# Calculated values of volume per atom and net spin moment per atom for a set of crystals that contain lithium

Each row below is one of 7 crystals that contain lithium, with its volume per atom and net spin moment per atom as calculated by VASP using PBEsol.

\begin{tabular}{lrr}
\hline
crystal & volume per atom (Å³) & net moment per atom (μB) \\
\hline
Li2Mn3Te4 (Cm) & 25.465 & 1.6 \\
Li2MnO2 (P-3m1) & 9.103 & 1.0 \\
LiNdMgHg (F-43m) & 23.432 & 1.0 \\
Li3Fe3PdO8 (R-3m) & 9.708 & 0.9 \\
Li2FeTe2 (P-4m2) & 24.441 & 0.8 \\
LiCrS2 (P-3m1) & 15.216 & 0.8 \\
LiMnPO4 (Pnma) & 10.641 & 0.7 \\
\hline
\end{tabular}

At the upper end of the volume per atom range is Li2Mn3Te4, with 25.465 Å³. At the lower end is Li2MnO2, with 9.103 Å³. For these crystals, net spin moment per atom and volume per atom vary largely independently of each other. Averaged over the 3 crystals that contain oxygen, the volume per atom is 9.817 Å³. For the remaining crystals it is 22.139 Å³.